Below are 6 crystals that contain aluminium with their transverse speed of sound and Young's modulus, all computed with PBE+D3(BJ)-ATM using the unnamed plane-wave code.

| crystal | transverse speed of sound (km/s) | Young's modulus (GPa) |
|---|---|---|
| AlGaIn2Se6 (P-6m2) | 1.88 | 52.0 |
| AlGaIn2S6 (P-6m2) | 2.69 | 79.6 |
| AlGaIn2AsP3 (Cm) | 2.91 | 94.7 |
| Al2In2AsP3 (Cmm2) | 3.02 | 93.7 |
| AlGaIn2O6 (P-6m2) | 3.64 | 211.8 |
| Sc3AlN4 (P4/mmm) | 6.25 | 395.8 |

The transverse speed of sound is highest for Sc3AlN4 (6.25 km/s) and lowest for AlGaIn2Se6 (1.88 km/s). Sorting by Young's modulus roughly sorts by transverse speed of sound as well, with higher transverse speeds of sound mostly among crystals of higher Young's modulus. An exception: AlGaIn2AsP3 has a higher Young's modulus than Al2In2AsP3 (94.7 GPa against 93.7 GPa), yet its transverse speed of sound is lower (2.91 km/s against 3.02 km/s). The transverse speed of sound decreases at each step down the group: AlGaIn2O6 3.64 km/s, AlGaIn2S6 2.69 km/s, AlGaIn2Se6 1.88 km/s.